Mean nearest-neighbour distance, density and maximum zone-centre phonon frequency without LO shift calculated for crystals of two elements

For 10 crystals of two elements we have calculated the mean nearest-neighbour distance, density and maximum zone-centre phonon frequency without LO shift with PBE+SOC, using SIESTA, and the results are collected in the following table.

```
crystal,mean nearest-neighbour distance (Å),density (g/cm³),"max. phonon at Γ, no LO shift (cm⁻¹)"
CsCl (rock salt),3.531,3.176,91.62
NaBr (rock salt),3.016,3.114,138.51
RbF (rock salt),2.861,3.705,142.40
NaCl (rock salt),2.855,2.086,174.84
AgCl (rock salt),2.821,5.303,98.69
LiCl (rock salt),2.588,2.031,215.77
AlAs (zinc blende),2.491,3.557,352.35
Ag2F (CdI2 type),2.485,8.446,252.82
Ag2O (Pn-3m),2.089,6.858,522.43
Li2F (CdI2 type),2.047,1.492,541.41
```

Of all the crystals in the table, CsCl has the largest mean nearest-neighbour distance, 3.531 Å, and Li2F the smallest, 2.047 Å. On the whole, the maximum zone-centre phonon frequency without LO shift is lower where the mean nearest-neighbour distance is larger. This is a tendency, not a strict law. RbF is an exception: its mean nearest-neighbour distance is larger than that of AgCl (2.861 Å against 2.821 Å), yet its maximum zone-centre phonon frequency without LO shift is higher, 142.40 cm⁻¹ against 98.69 cm⁻¹.